Young's modulus, minimum optical phonon frequency, transverse speed of sound and density of crystals that contain sulfur: calculated values

We calculated the Young's modulus, minimum optical phonon frequency, transverse speed of sound and density of 15 crystals that contain sulfur with PET-MAD-S 1.6, running UPET, and the values are set out in the table below.

| crystal | Young's modulus (GPa) | min. optical phonon at Γ (cm⁻¹) | transverse speed of sound (km/s) | density (g/cm³) |
|---|---|---|---|---|
| ZrP2S6 (Fdd2) | 12 | 34.77 | 1.4 | 2.28 |
| Ag2SnSeS2 (Cmc2_1) | 26 | 17.90 | 1.3 | 5.16 |
| Cd6TeS5 (C2) | 41 | 42.14 | 1.7 | 4.97 |
| ZnAg2SiS4 (I-4) | 41 | 28.14 | 1.8 | 4.37 |
| Cd6TeSe3S2 (P3m1) | 42 | 21.56 | 1.7 | 5.34 |
| MgCu4S5 (I-4) | 47 | 89.13 | 2.1 | 4.00 |
| Mg3CdSeS3 (Amm2) | 51 | 52.37 | 2.5 | 3.09 |
| MgZn2Hg3S6 (P3m1) | 51 | 19.15 | 1.8 | 5.65 |
| Ge5Te4S (Cm) | 52 | 40.95 | 1.9 | 5.63 |
| LiMg2GaS4 (I-42m) | 55 | 124.32 | 2.9 | 2.45 |
| Zn2CdHgS4 (Cm) | 56 | 27.82 | 2.0 | 5.27 |
| Zn3CdSeS3 (Pm) | 70 | 49.57 | 2.4 | 4.62 |
| GaInS3 (R32) | 72 | 63.85 | 2.4 | 4.62 |
| AlCuSeS (P-4) | 82 | 53.44 | 2.7 | 4.20 |
| Be2AlCuS4 (I-42m) | 121 | 118.49 | 4.0 | 3.00 |

As a tendency, the transverse speed of sound increased along with the minimum optical phonon frequency across the table. One exception was Cd6TeS5: its minimum optical phonon frequency was higher than that of Zn2CdHgS4 (42.14 cm⁻¹ against 27.82 cm⁻¹), yet its transverse speed of sound, 1.7 km/s, was lower than the 2.0 km/s of Zn2CdHgS4. A further exception was ZrP2S6. Its minimum optical phonon frequency (34.77 cm⁻¹) was higher than that of MgZn2Hg3S6 (19.15 cm⁻¹), yet its transverse speed of sound (1.4 km/s) was lower than the 1.8 km/s found for MgZn2Hg3S6.